## Crystals of space group Pm that contain silicon: density and volume per atom

Listed are 11 crystals of space group Pm that contain silicon with their density and volume per atom, as calculated with PET-OMat-S in UPET.

| crystal | density (g/cm³) | volume per atom (Å³) |
|---|---|---|
| Si4GeC3 | 3.65 | 12.563 |
| Ti3VSi3Ge | 4.92 | 14.814 |
| SiGe3Sn4 | 5.07 | 29.490 |
| Si4Ge3Sn4C5 | 5.18 | 17.334 |
| Ti3NbSi3Ge | 5.29 | 15.442 |
| Ti3TaSi3Ge | 6.52 | 15.333 |
| Zr2HfMoSi4 | 7.10 | 16.635 |
| Ni2SiGe | 7.29 | 12.421 |
| ZrHf3Si4 | 8.87 | 17.303 |
| ZrHf3Si3Ge | 9.25 | 17.593 |
| Ni4Ir4Si5Ge3 | 10.09 | 14.008 |

The largest volume per atom is found for SiGe3Sn4 and the smallest volume per atom for Ni2SiGe, at 29.490 Å³ and 12.421 Å³. The volume per atom and the density show no clear relation in this table. Dividing the mean atomic mass (u) by the volume per atom (Å³) and multiplying by 1.6605 gives the density in g/cm³. Similar volume per atom does not mean similar density: Si4Ge3Sn4C5 and ZrHf3Si3Ge have 17.334 Å³ and 17.593 Å³, but 5.18 g/cm³ and 9.25 g/cm³. The series Ti3VSi3Ge 14.814 Å³, Ti3NbSi3Ge 15.442 Å³, Ti3TaSi3Ge 15.333 Å³ varies one element down a group, and the volume per atom rises at some steps and falls at others.